Point defects in crystals that contain aluminium: maximum shift of a host atom, outward shift of the neighbours and gap between filled and empty levels

The table lists maximum shift of a host atom, outward shift of the neighbours and gap between filled and empty levels for 12 point defects in crystals that contain aluminium. All values were calculated with r2SCAN in VASP.

\begin{tabular}{lrrrrr}
\hline
crystal & crystal structure & defect & max. shift of a host atom (Å) & mean outward shift of neighbours (Å) & gap between filled and empty levels (eV) \\
\hline
InAlN2 & P3m1 & Al-on-In antisite, cell of 36 atoms & 0.2 & -0.2 & 1.6 \\
AlGa2Sb3 & Pm & Al vacancy (site 2 of 2), cell of 23 atoms & 0.3 & -0.2 & 0.0 \\
Al2AsP & Cm & P vacancy (site 3 of 3), cell of 35 atoms & 0.4 & -0.2 & 0.0 \\
Al3Sb2As & Imm2 & As-on-Sb antisite, cell of 30 atoms & 0.2 & -0.1 & 1.4 \\
MgAl2S4 & spinel & Al-on-Mg antisite, cell of 28 atoms & 0.1 & -0.1 & 0.0 \\
Zn2AlGa3O8 & R-3m & O vacancy (next to 1 Al, 2 Ga and 1 Zn), cell of 27 atoms & 0.3 & -0.1 & 2.1 \\
Al3SbAs2 & I-4m2 & Al-on-Sb antisite, cell of 30 atoms & 0.1 & -0.1 & 0.4 \\
Al3Ga2Sb5 & R3m & Ga-on-Al antisite (site 1 of 3), cell of 30 atoms & 0.0 & 0.0 & 0.8 \\
AlGa2As3 & Imm2 & Al-on-Ga antisite, cell of 30 atoms & 0.0 & 0.0 & 1.6 \\
AlGa4InP6 & P3m1 & Al-on-P antisite (site 2 of 6), cell of 36 atoms & 0.2 & 0.1 & 0.0 \\
Al4SbAs2P & I-4 & Sb-on-P antisite, cell of 32 atoms & 0.2 & 0.2 & 1.3 \\
AlIn5N6 & P3m1 & In vacancy (site 1 of 5), cell of 35 atoms & 0.2 & 0.2 & 0.1 \\
\hline
\end{tabular}

Across these crystals, gap between filled and empty levels does not follow maximum shift of a host atom in any clear way.